# Table of density, electronic permittivity, mean nearest-neighbour distance and maximum zone-centre phonon frequency without LO shift for crystals of space group Amm2

Calculated values (r2SCAN, the unnamed code) of the density, electronic permittivity, mean nearest-neighbour distance and maximum zone-centre phonon frequency without LO shift for 7 crystals of space group Amm2 follow.

```
crystal    density (g/cm³)  electronic relative permittivity  mean nearest-neighbour distance (Å)  max. phonon at Γ, no LO shift (cm⁻¹)
Ag5PS4Cl2              4.9                               5.7                               2.3420                                509.83
KLaHf2O6               7.5                               4.2                               2.1911                                780.39
BaCaHf2O6              7.4                               4.1                               2.1562                                795.72
KLaTi2O6               5.1                               5.8                               2.0821                                745.05
SrTiO3                 5.1                               5.5                               2.0694                                549.01
KNbO3                  4.6                               4.9                               2.0693                                606.20
SnPN3                  4.6                               4.6                               1.7207                               1097.68
```

Electronic permittivity ranges from 4.1 for BaCaHf2O6 to 5.8 for KLaTi2O6. Maximum zone-centre phonon frequency without LO shift and electronic permittivity tend to move in opposite directions in this table. KLaTi2O6 goes against this: its maximum zone-centre phonon frequency without LO shift is higher than that of SrTiO3 (745.05 cm⁻¹ against 549.01 cm⁻¹), yet its electronic permittivity is higher (5.8 against 5.5).